# Maximum gap near the Fermi level and maximum atomic spin moment across a set of hafnium-doped crystals

We calculated the maximum gap near the Fermi level and maximum atomic spin moment of 14 hafnium-doped crystals with PBE, using VASP 6.6.1. The results are shown in the table below.

```json
[
  {"crystal": "TaNb2BiO10", "crystal structure": "Amm2", "defect": "Hf-doped, cell of 28 atoms", "max. gap near the Fermi level (eV)": 1.1, "max. spin moment of an atom (μB)": 0.17},
  {"crystal": "Cs3La3Si2I4", "crystal structure": "Cc", "defect": "Hf-doped, cell of 24 atoms", "max. gap near the Fermi level (eV)": 0.3, "max. spin moment of an atom (μB)": 0.20},
  {"crystal": "LaLuO3", "crystal structure": "P3m1", "defect": "Hf-doped, cell of 30 atoms", "max. gap near the Fermi level (eV)": 2.9, "max. spin moment of an atom (μB)": 0.18},
  {"crystal": "Li2NbBiO6", "crystal structure": "R3", "defect": "Hf-doped, cell of 40 atoms", "max. gap near the Fermi level (eV)": 1.5, "max. spin moment of an atom (μB)": 0.10},
  {"crystal": "YTaO4", "crystal structure": "P2/c", "defect": "Hf-doped, cell of 24 atoms", "max. gap near the Fermi level (eV)": 4.0, "max. spin moment of an atom (μB)": 0.18},
  {"crystal": "NbMnO4", "crystal structure": "Cmmm", "defect": "Hf-doped, cell of 24 atoms", "max. gap near the Fermi level (eV)": 0.2, "max. spin moment of an atom (μB)": 3.91},
  {"crystal": "V2ZnO6", "crystal structure": "C2", "defect": "Hf-doped, cell of 36 atoms", "max. gap near the Fermi level (eV)": 2.4, "max. spin moment of an atom (μB)": 0.31},
  {"crystal": "TiVO3", "crystal structure": "R3c", "defect": "Hf-doped, cell of 40 atoms", "max. gap near the Fermi level (eV)": 0.3, "max. spin moment of an atom (μB)": 1.86},
  {"crystal": "TiTa2NiO8", "crystal structure": "Imm2", "defect": "Hf-doped, cell of 36 atoms", "max. gap near the Fermi level (eV)": 0.4, "max. spin moment of an atom (μB)": 1.55},
  {"crystal": "V2MoO8", "crystal structure": "–", "defect": "Hf-doped, sheet, cell of 33 atoms", "max. gap near the Fermi level (eV)": 1.2, "max. spin moment of an atom (μB)": 0.67},
  {"crystal": "La4Y2O9", "crystal structure": "P3m1", "defect": "Hf-doped, cell of 45 atoms", "max. gap near the Fermi level (eV)": 2.9, "max. spin moment of an atom (μB)": 0.10},
  {"crystal": "Li2TaNbO6", "crystal structure": "R3", "defect": "Hf-doped, cell of 40 atoms", "max. gap near the Fermi level (eV)": 3.4, "max. spin moment of an atom (μB)": 0.10},
  {"crystal": "LiBiF6", "crystal structure": "R-3", "defect": "Hf-doped, cell of 32 atoms", "max. gap near the Fermi level (eV)": 4.8, "max. spin moment of an atom (μB)": 0.13},
  {"crystal": "LaLuTa2O8", "crystal structure": "C2", "defect": "Hf-doped, cell of 24 atoms", "max. gap near the Fermi level (eV)": 4.0, "max. spin moment of an atom (μB)": 0.16}
]
```

In this table, a larger maximum atomic spin moment mostly comes with a smaller maximum gap near the Fermi level. We should read this as a tendency, since not every pair of crystals follows it. One exception is given by Hf-doped YTaO4 and Hf-doped Li2NbBiO6, with values of maximum atomic spin moment of 0.18 μB and 0.10 μB and values of maximum gap near the Fermi level of 4.0 eV and 1.5 eV. Here the crystal with the larger maximum atomic spin moment, Hf-doped YTaO4, has the larger maximum gap near the Fermi level. We find another exception in Hf-doped V2ZnO6 and Hf-doped TaNb2BiO10. Although the maximum atomic spin moment is larger for Hf-doped V2ZnO6 (0.31 μB) than for Hf-doped TaNb2BiO10 (0.17 μB), the maximum gap near the Fermi level of Hf-doped V2ZnO6, 2.4 eV, is larger than that of Hf-doped TaNb2BiO10, which is 1.1 eV.